## Bulk modulus and density of crystals of space group I-4

The table lists bulk modulus and density for 18 crystals of space group I-4. All values were calculated at the LDA level with CP2K.

| crystal | bulk modulus (GPa) | density (g/cm³) |
|---|---|---|
| AlGaCdTe4 | 34.8 | 5.52 |
| BPS4 | 46.0 | 2.65 |
| In4Sb2AsP | 54.6 | 5.64 |
| CuAgHgSiTe4 | 56.2 | 6.62 |
| AlNO4 | 56.7 | 2.80 |
| BAsO4 | 56.9 | 3.78 |
| YInAg2Se4 | 58.1 | 5.55 |
| GaNO4 | 60.6 | 3.86 |
| BPO4 | 62.0 | 2.89 |
| CuAgHgSnSe4 | 63.3 | 6.69 |
| YInAg2S4 | 66.0 | 4.73 |
| Ga4Sb2AsP | 67.3 | 5.41 |
| Cd2SiGeAs4 | 67.8 | 5.46 |
| AlGa4As5 | 73.8 | 5.08 |
| Ga4SbAsP2 | 75.5 | 5.04 |
| ZnAlGaSiAs4 | 76.5 | 4.72 |
| Zn2SiGeP4 | 93.1 | 3.94 |
| Zn2GaPN4 | 206.9 | 5.76 |

The bulk modulus ranges from 34.8 GPa for AlGaCdTe4 to 206.9 GPa for Zn2GaPN4. Sorting by bulk modulus does not bring any clear order into the density. Averaged over the 3 crystals that contain zinc, the bulk modulus is 125.5 GPa. For the rest it is 60.0 GPa. The bulk modulus of CuAgHgSiTe4 (56.2 GPa) is close to that of BAsO4 (56.9 GPa). The density, however, is 6.62 g/cm³ for CuAgHgSiTe4 and 3.78 g/cm³ for BAsO4.